For 13 crystals that contain niobium, the formation energy and mean nearest-neighbour distance were computed at the MACE-MPA-0 level with MACE 0.3.16. The results are collected in the table.

| crystal | structure | formation energy (eV/atom) | mean nearest-neighbour distance (Å) |
|---|---|---|---|
| NbMo3 | Cu3Au type | 0.40 | 2.8945 |
| Nb5Te4 | I4/m | -0.40 | 2.8171 |
| NbMo3 | P4/mmm | -0.08 | 2.7671 |
| NbP | NiAs type | -0.95 | 2.5290 |
| TiTa2NbCo8 | P3m1 | -0.23 | 2.4973 |
| TaNb2C3 | I4/mmm | -0.58 | 2.2351 |
| Ta3NbC2 | P2_1/m | -0.61 | 2.1897 |
| NbW2Mo3C6 | P3m1 | -0.12 | 2.1885 |
| Ta4Nb2C2N | P1 | -0.66 | 2.1737 |
| Sr2NbRuO6 | C2/m | -2.52 | 2.1284 |
| Nb3N5 | Cmcm | -0.83 | 2.0161 |
| La3YTa2Nb2O16 | C2 | -3.35 | 1.9929 |
| NbN | wurtzite | -0.77 | 1.9691 |

Among the crystals listed, NbMo3 (Cu3Au type) has the largest mean nearest-neighbour distance, at 2.8945 Å, and NbN the smallest, at 1.9691 Å. The mean nearest-neighbour distance is mostly larger where the formation energy is higher. An exception is formed by NbW2Mo3C6 and NbP: the formation energy of NbW2Mo3C6 (-0.12 eV/atom) is higher than that of NbP (-0.95 eV/atom), yet its mean nearest-neighbour distance (2.1885 Å) is smaller than that of NbP (2.5290 Å).